Point defects in crystals that contain iron with their computed distance to the site's neighbours and density of states near the Fermi level

The table below lists the distance to the site's neighbours and density of states near the Fermi level of 12 point defects in crystals that contain iron. All values were calculated with PBEsol in VASP.

```
crystal    crystal structure                                          defect  mean distance to neighbours (Å)  DOS within 0.4 eV of the Fermi level (states/eV per atom)
AlFe2O4               spinel                      Zn-doped, cell of 28 atoms                            1.939                                                       0.52
FeB4                    Pnnm                                         6.25% C                            1.884                                                       0.37
Li2MnFeO4               Pmm2                                          25% Mg                            2.056                                                       0.41
Fe                       bcc                                        3.12% Mn                            2.404                                                       0.95
Fe5CuSe6               P-3m1                                         16.7% P                            2.350                                                       0.87
MnFe2Ni9              P4/mmm                                        11.1% Li                            2.459                                                       0.83
KFe2As2               I4/mmm                      Co-doped, cell of 25 atoms                            2.290                                                       0.76
AlFe2B2                 Cmmm                                           25% C                            1.652                                                       0.49
InFe3C                 Pm-3m                                        12.5% Al                            2.629                                                       1.01
VFeN2                  P-4m2                      Mn-doped, cell of 32 atoms                            1.813                                                       0.81
FeCo4Ni                 P3m1  25% Ga, +1% biaxial strain in the (0001) plane                            2.495                                                       1.01
Fe3CoNi2                P3m1                                          25% Pt                            2.653                                                       0.92
```

At 2.653 Å, Fe3CoNi2 with 25% Pt tops the table in distance to the site's neighbours, while AlFe2B2 with 25% C sits at the bottom with 1.652 Å. As a rough rule in this set, the larger the distance to the site's neighbours, the higher the density of states near the Fermi level, with some pairs breaking the pattern.

Compare Li2MnFeO4 with 25% Mg with Mn-doped VFeN2. The distance to the site's neighbours is 2.056 Å for Li2MnFeO4 with 25% Mg and 1.813 Å for Mn-doped VFeN2, so Li2MnFeO4 with 25% Mg has the larger distance to the site's neighbours. Even so, its density of states near the Fermi level is lower: 0.41 states/eV per atom against 0.81 states/eV per atom. A further case is FeB4 with 6.25% C compared with AlFe2B2 with 25% C: FeB4 with 6.25% C has a larger distance to the site's neighbours, 1.884 Å against 1.652 Å, but a density of states near the Fermi level that is lower, 0.37 states/eV per atom against 0.49 states/eV per atom. For the 3 entries that contain nickel, the distance to the site's neighbours averages 2.536 Å. For all other entries the average is 2.113 Å.